## A table of calculated effective hole mass and effective electron mass for single layers

Using FLEUR MaX-R8.1 and LDA, we determined the effective hole mass and effective electron mass of 8 single layers. The table summarizes these results. The calculations were carried out on structures relaxed with PBEsol.

| crystal | hole mass (mₑ) | electron mass (mₑ) |
|---|---|---|
| ZrSn2S6 | 0.323 | 0.60 |
| GeSnBi4Se8 | 0.459 | 0.11 |
| GeSe | 0.118 | 0.21 |
| GeS | 0.181 | 0.17 |
| As | 0.070 | 0.38 |
| GeSnBi4S8 | 0.717 | 0.15 |
| GeSnBi4Te8 | 0.563 | 0.10 |
| SnTe | 0.048 | 0.07 |

The values gave no indication of a clear link between the effective electron mass and the effective hole mass.